# Films that contain oxygen and their ionisation energy, mean nearest-neighbour distance and band gap

We calculated ionisation energy, mean nearest-neighbour distance and band gap for 9 films that contain oxygen with r2SCAN, using VASP 6.6.1, and put the results in the table below.

| crystal | crystal structure | film | ionisation energy (eV) | mean nearest-neighbour distance (Å) | band gap (eV) |
|---|---|---|---|---|---|
| MgHf2O5(001) | Cmcm | 15.5 Å | 5.64 | 1.9723 | 4.22 |
| ScAlO3(11-20) | R-3 | 7.5 Å | 6.54 | 1.8830 | 3.91 |
| Sr2TiSnO6(100) | I4/m | 5.6 Å | 5.63 | 2.0122 | 3.59 |
| Ba2YNbO6(110) | Fm-3m | 5.9 Å | 5.20 | 2.1120 | 2.75 |
| GeO2(001) | P4_12_12 | 10.8 Å | 8.34 | 1.7221 | 2.75 |
| TiO2(001) | Pbcn | 7.3 Å | 6.96 | 1.8559 | 2.51 |
| ZnO(110) | zinc blende | 6.4 Å | 6.09 | 1.9038 | 1.71 |
| TiGeO4(010) | Cmmm | 9.8 Å | 7.78 | 1.8809 | 1.17 |
| SnSiO4(100) | Pmn2_1 | 4.4 Å | 7.02 | 1.7294 | 0.28 |

Of all the crystals listed, GeO2(001) comes out with the highest ionisation energy, 8.34 eV, while Ba2YNbO6(110) has the lowest, 5.20 eV. Ionisation energy and mean nearest-neighbour distance mostly pull in opposite directions in this table. It doesn't hold for TiGeO4(010) compared with TiO2(001). Its ionisation energy is higher (7.78 eV against 6.96 eV), yet its mean nearest-neighbour distance, at 1.8809 Å, is larger than that of TiO2(001), at 1.8559 Å.